**Computed formation energy and Fermi velocity of crystals that contain gold**

The table lists the formation energy and Fermi velocity of 10 crystals that contain gold, which we calculate with LDA in GPAW 26.7.0.

| crystal | structure | formation energy (eV/atom) | mean Fermi velocity (×10⁵ m/s) |
|---|---|---|---|
| VAu3 | Cu3Au type | 0.1385 | 2.79 |
| InAuSe2 | P3m1 | -0.1976 | 3.52 |
| TiInAu2 | Heusler | -0.3808 | 3.91 |
| AuPt3 | Cu3Au type | 0.0725 | 4.08 |
| TiGaAu2 | Heusler | -0.3865 | 4.21 |
| Mn2AuPd | Heusler | 0.2253 | 5.26 |
| YAu3 | Cu3Au type | -0.5859 | 6.93 |
| YAu2Sn | Heusler | -0.7724 | 10.63 |
| Au3Sn | P-6m2 | 0.0704 | 11.35 |
| Ag3Au | Cmmm | -0.0389 | 12.07 |

The formation energy does not follow the Fermi velocity in any clear way here. The Fermi velocity reaches its maximum for Ag3Au (12.07 ×10⁵ m/s) and its minimum for VAu3 (2.79 ×10⁵ m/s).